### Formation energy and density for a set of crystals of three elements

Here you find 12 crystals of three elements. For each of them, the formation energy and density were calculated with revTPSS in VASP 6.6.1, and the table shows the results.

```
crystal                    formation energy (eV/atom)  density (g/cm³)
TaNb3W4 (Cmmm)                                 -0.021             15.0
AlGaIr2 (P4/mmm)                               -0.706             14.7
TaV4Si3 (I4/mcm)                               -0.581              7.2
GaInO3 (cubic perovskite)                      -1.180              7.0
Ag3SbO4 (P-43n)                                -0.470              6.9
Ge3Te2Se (I4/mmm)                              -0.133              6.4
ZrTiN2 (P4/mmm)                                -1.759              6.4
GaIn3Sb4 (P-43m)                               -0.037              5.6
GaInAs2 (P3m1)                                 -0.201              5.4
Si3GeO8 (C2/m)                                 -2.466              4.7
NbCu3S4 (P-43m)                                -0.493              4.2
SiGe5P8 (Pm)                                    0.212              3.3
```

The density ranges from 3.3 g/cm³ for SiGe5P8 to 15.0 g/cm³ for TaNb3W4. No clear connection between the density and the formation energy can be seen in this table. If you split the table into the 3 crystals that contain germanium and the rest, the mean density is 4.8 g/cm³ for the first group and 8.0 g/cm³ for the second.